**Maximum gap near the Fermi level and defect formation energy across a set of oxygen vacancies in crystals that contain oxygen**

For 17 oxygen vacancies in crystals that contain oxygen I calculated the maximum gap near the Fermi level and defect formation energy with PBEsol, using Quantum ESPRESSO 7.5. The results are in the table.

| crystal | crystal structure | defect | max. gap near the Fermi level (eV) | defect formation energy (eV) |
|---|---|---|---|---|
| AlGaIn2O6 | Cm | O vacancy (next to 3 In), cell of 29 atoms | 1.9 | 2.70 |
| MgZn2O3 | P3m1 | O vacancy (site 4 of 6), cell of 35 atoms | 1.5 | 3.81 |
| ZnO | rock salt | O vacancy, cell of 53 atoms | 0.8 | 4.08 |
| MgZnO2 | Cm | O vacancy (site 3 of 6), cell of 35 atoms | 2.2 | 4.29 |
| CuCrO2 | C2/m | O vacancy, cell of 31 atoms | 0.8 | 4.56 |
| HfTi2VO8 | P2/m | O vacancy (next to 2 Ti and 1 V), cell of 23 atoms | 1.8 | 4.64 |
| AlInO3 | C2/m | O vacancy (site 1 of 3), cell of 29 atoms | 2.2 | 4.64 |
| MnAlInO4 | Imma | O vacancy (next to 2 Al, 1 In and 1 Mn), cell of 27 atoms | 1.1 | 4.69 |
| MgAlInO4 | Imma | O vacancy (next to 2 Al, 1 In and 1 Mg), cell of 27 atoms | 2.0 | 5.14 |
| AlGaO3 | R3c | O vacancy, cell of 39 atoms | 2.9 | 5.46 |
| Zr2HfTiO8 | I-4 | O vacancy (4-fold site), cell of 23 atoms | 2.6 | 5.69 |
| ZrTi3O8 | Pm | O vacancy (site 7 of 8), cell of 23 atoms | 2.8 | 6.04 |
| YTaO4 | P2/c | O vacancy (4-fold site), cell of 23 atoms | 2.2 | 6.07 |
| ZrO2 | Pca2_1 | O vacancy (3-fold site), cell of 23 atoms | 2.7 | 6.23 |
| Li3BrO | Pm-3m | O vacancy, cell of 39 atoms | 2.6 | 6.46 |
| CsYO2 | P6_3/mmc | O vacancy, cell of 31 atoms | 2.4 | 6.57 |
| BeO | P4_2/mnm | O vacancy, cell of 31 atoms | 4.5 | 7.41 |

Averaged over the 3 crystals that contain zinc, the maximum gap near the Fermi level was 1.5 eV. For the others the mean was 2.3 eV. Crystals with a larger maximum gap near the Fermi level mostly had a higher defect formation energy as well. This did not hold for the O vacancy in AlGaO3 compared with the O vacancy in CsYO2. With a larger maximum gap near the Fermi level of 2.9 eV against 2.4 eV, the O vacancy in AlGaO3 still had a lower defect formation energy, 5.46 eV against 6.57 eV. For the defect energies, the defects were neutral and atoms were exchanged with the pure elements.